Calculated minimum optical phonon frequency and mean nearest-neighbour distance of crystals of space group I4/mmm

We computed the minimum optical phonon frequency and mean nearest-neighbour distance of 20 crystals of space group I4/mmm at the MACE-MPA-0 level in MACE 0.3.16, and the table gathers the values.

```
crystal   min. optical phonon at Γ (cm⁻¹)  mean nearest-neighbour distance (Å)
Pd2BC2                               -211                                1.699
CaO2                                   96                                1.829
YIn2BN4                              -380                                1.877
Al3InN4                                91                                2.065
ZnCd2N2                                48                                2.083
Ga2SeO2                              -123                                2.214
Ga2InC2                                60                                2.226
Hf2Ta3C5                               95                                2.241
Mn3Cd2O5                               69                                2.271
BaCu2O2                              -173                                2.369
Al2Co                                 212                                2.497
V7Ir                                  124                                2.571
NbGa3                                  86                                2.676
CuAu2                                  64                                2.714
NaGa4                                  37                                2.725
SrGa4                                  32                                2.767
Pb4Sb2O                              -118                                2.776
HfZn3                                  68                                2.780
LiAu8                                  54                                2.870
Sr5Se4O                              -133                                2.881
```

The minimum optical phonon frequency and the mean nearest-neighbour distance vary largely independently of each other across the table. Mn3Cd2O5 and HfZn3 have almost the same minimum optical phonon frequency (69 cm⁻¹ and 68 cm⁻¹) but a clearly different mean nearest-neighbour distance: 2.271 Å against 2.780 Å. The minimum optical phonon frequency is highest for Al2Co (212 cm⁻¹) and lowest for YIn2BN4 (-380 cm⁻¹).

A negative number among the phonon frequencies in the table marks an imaginary frequency, and thus a structure that is not stable in this form.